Computed effective electron mass and static permittivity across crystals that contain rubidium

This table brings together the effective electron mass and static permittivity of 7 crystals that contain rubidium. The numbers come from calculations with PBEsol in VASP.

| crystal | electron mass (mₑ) | static relative permittivity |
|---|---|---|
| RbI (rock salt) | 0.326 | 5.3 |
| CsRbI2 (P-3m1) | 0.332 | 5.5 |
| CsRbCl2 (P-3m1) | 0.414 | 5.8 |
| Rb2MgZnF6 (P4/mmm) | 0.524 | 7.0 |
| CsRbS3 (Cmc2_1) | 0.673 | 7.3 |
| Cs2RbKS6 (Cm) | 0.682 | 7.5 |
| Rb3VO8 (I-42m) | 3.182 | 10.1 |

Ordering the table by static permittivity gives exactly the same sequence as ordering it by effective electron mass.